Calculations with PBEsol in VASP supply the effective electron mass and mean nearest-neighbour distance of the 10 crystals of space group Pm that contain oxygen gathered in the following table.

<table>
<tr><th>crystal</th><th>electron mass (mₑ)</th><th>mean nearest-neighbour distance (Å)</th></tr>
<tr><td>Rb2SeS2N2O3</td><td>1.19</td><td>1.7640</td></tr>
<tr><td>KAgH2O2</td><td>0.47</td><td>1.4561</td></tr>
<tr><td>Zn2CdGeO4</td><td>0.83</td><td>1.9610</td></tr>
<tr><td>Bi4IBr3O4</td><td>0.56</td><td>2.4883</td></tr>
<tr><td>Mg2Zn5CdO8</td><td>0.17</td><td>1.9772</td></tr>
<tr><td>BaCaZrHfO6</td><td>0.64</td><td>2.1404</td></tr>
<tr><td>Li4H8Br3ClO4</td><td>0.39</td><td>1.4515</td></tr>
<tr><td>Rb3NaLi4O4</td><td>0.41</td><td>2.1497</td></tr>
<tr><td>K2H2SO</td><td>0.45</td><td>1.6707</td></tr>
<tr><td>MgGa2In2CdO8</td><td>0.20</td><td>2.0089</td></tr>
</table>

Between Mg2Zn5CdO8 and Rb2SeS2N2O3 lies the full spread in effective electron mass, from 0.17 mₑ to 1.19 mₑ. In this table the mean nearest-neighbour distance and the effective electron mass show no clear relation. For Zn2CdGeO4 and Mg2Zn5CdO8, the mean nearest-neighbour distance is close (1.9610 Å and 1.9772 Å), whereas the effective electron mass is not (0.83 mₑ and 0.17 mₑ).